# Overview of lattice parameter a, Young's modulus, band gap and formation energy in crystals of space group C222

The table below lists the lattice parameter a, Young's modulus, band gap and formation energy of 7 crystals of space group C222, all calculated with PBEsol in GPAW.

| crystal | a (Å) | Young's modulus (GPa) | band gap (eV) | formation energy (eV/atom) |
|---|---|---|---|---|
| ZrGe2SnO8 | 5.4418 | 158.86 | 2.1 | -2.0780 |
| HfTa2Si4Ge2 | 4.8711 | 317.84 | 0.0 | -0.5234 |
| Cr2WSi6 | 4.4798 | 384.22 | 0.2 | -0.4119 |
| Ta3Si2Ge4 | 4.8888 | 308.90 | 0.0 | -0.3990 |
| Ti2WGe6 | 4.8573 | 277.02 | 0.0 | -0.3774 |
| Ta2NbGe6 | 4.9403 | 287.12 | 0.0 | -0.3760 |
| Al4GaInAs6 | 5.7551 | 94.59 | 1.1 | -0.3666 |

If you sort by Young's modulus, Cr2WSi6 comes out on top with 384.22 GPa, while Al4GaInAs6 sits at the bottom with 94.59 GPa. There is a general trend in the table for the Young's modulus to be lower where the lattice parameter a is larger.

One exception is Ta3Si2Ge4. Its lattice parameter a is larger than that of Ti2WGe6 (4.8888 Å against 4.8573 Å), yet its Young's modulus is higher (308.90 GPa against 277.02 GPa). The 3 crystals that contain silicon have a mean Young's modulus of 336.99 GPa. The others average 204.40 GPa.